### Crystals that contain caesium: calculated band gaps

Calculated values of band gaps are reported here for 12 crystals that contain caesium. They were obtained with VASP at the SCAN level. The structures employed here were taken from earlier relaxations performed with PBE. The mean atomic mass requires no calculation, being determined by the composition of each crystal.

| crystal | structure | band gap (eV) | mean atomic mass (u) |
|---|---|---|---|
| CsCuAuI3 | Ama2 | 1.23 | 129.0 |
| CsK3Hg4Sb4 | P2/m | 0.00 | 128.3 |
| CsCuAuBr3 | Ama2 | 1.19 | 105.5 |
| Cs2Au2Br3Cl3 | Fmm2 | 0.89 | 100.6 |
| Cs2HgO2 | I4/mmm | 2.51 | 99.7 |
| Cs4NbTlBr12 | R-3m | 0.81 | 99.3 |
| Cs2HI | P4/mbm | 3.28 | 98.4 |
| CsCl | rock salt | 5.35 | 84.2 |
| CsCrP2Se7 | C2 | 1.42 | 72.7 |
| CsLaHf2O6 | P4/mmm | 3.69 | 72.5 |
| Cs4PdPtF12 | R-3m | 2.18 | 59.0 |
| CsNaCl2 | R-3m | 5.17 | 56.7 |

CsCl shows the largest band gap of all entries, 5.35 eV. At the other end of the range lies CsK3Hg4Sb4, with 0.00 eV. In most cases, a crystal whose band gap is larger has a mean atomic mass that is lower. The trend does not hold for CsCuAuI3 and Cs4NbTlBr12. The band gap is larger for CsCuAuI3 (1.23 eV) than for Cs4NbTlBr12 (0.81 eV), but the mean atomic mass of CsCuAuI3, 129.0 u, is higher than the 99.3 u of Cs4NbTlBr12.